**Calculated minimum direct gap and electron affinity of films with (100) faces**

Given below: minimum direct gap and electron affinity of 8 films with (100) faces. All values were calculated with HSE06@PBE, using GPAW 26.7.0. All structures were first relaxed with PBE.

```json
[
  {"crystal": "Ga4InP5(100)", "crystal structure": "Imm2", "film": "5.9 Å", "minimum direct gap (eV)": 1.403, "electron affinity (eV)": 4.619},
  {"crystal": "SiGe4(100)", "crystal structure": "C2/m", "film": "11.6 Å, H-capped", "minimum direct gap (eV)": 1.616, "electron affinity (eV)": 3.498},
  {"crystal": "In2SeS(100)", "crystal structure": "Pmn2_1", "film": "4.1 Å", "minimum direct gap (eV)": 1.841, "electron affinity (eV)": 4.347},
  {"crystal": "AlGaO3(100)", "crystal structure": "C2/m", "film": "15.7 Å", "minimum direct gap (eV)": 4.234, "electron affinity (eV)": 3.915},
  {"crystal": "MgH2(100)", "crystal structure": "rutile", "film": "6.8 Å", "minimum direct gap (eV)": 4.604, "electron affinity (eV)": 2.382},
  {"crystal": "ZrO2(100)", "crystal structure": "P4_2/mnm", "film": "4.9 Å", "minimum direct gap (eV)": 6.119, "electron affinity (eV)": 2.775},
  {"crystal": "SiO2(100)", "crystal structure": "rutile", "film": "16.9 Å", "minimum direct gap (eV)": 6.520, "electron affinity (eV)": 3.399},
  {"crystal": "MgF2(100)", "crystal structure": "–", "film": "9 Å, F at the surface", "minimum direct gap (eV)": 8.712, "electron affinity (eV)": 2.756}
]
```

The largest electron affinity belongs to Ga4InP5(100), at 4.619 eV. The smallest belongs to MgH2(100), at 2.382 eV. Minimum direct gap and electron affinity mostly run opposite: a larger minimum direct gap usually means a smaller electron affinity. An exception: the minimum direct gap of SiO2(100) is larger than that of MgH2(100) (6.520 eV against 4.604 eV), but its electron affinity is larger (3.399 eV against 2.382 eV).